# Exercise: volume per atom and density for crystals of space group Cmmm that contain carbon

The volume per atom and density of 8 crystals of space group Cmmm that contain carbon were calculated with MACE-MPA-0. The program was MACE. The results are in the table. Unlike the other values, the mean atomic mass follows directly from the formula.

| crystal | volume per atom (Å³) | density (g/cm³) | mean atomic mass (u) |
|---|---|---|---|
| Si3CO8 | 7.770 | 3.99 | 19 |
| TiCO4 | 8.572 | 4.00 | 21 |
| Si2SnCO8 | 9.380 | 4.65 | 26 |
| ZrTi3C4 | 11.005 | 5.34 | 35 |
| Zr3HfC4 | 13.063 | 7.95 | 63 |
| Ta5MoC6 | 11.092 | 13.38 | 89 |
| Hf4CN3 | 11.772 | 13.54 | 96 |
| Ta3WC4 | 10.989 | 14.63 | 97 |

Zr3HfC4 has the largest volume per atom in the table, 13.063 Å³. The smallest volume per atom belongs to Si3CO8, with 7.770 Å³. Crystals with a larger volume per atom mostly have a higher mean atomic mass as well. The trend fails for Zr3HfC4 and Ta3WC4. Their volume per atom values are 13.063 Å³ and 10.989 Å³. Their mean atomic mass values are 63 u and 97 u. The mean atomic mass of Zr3HfC4 is lower, although its volume per atom is larger.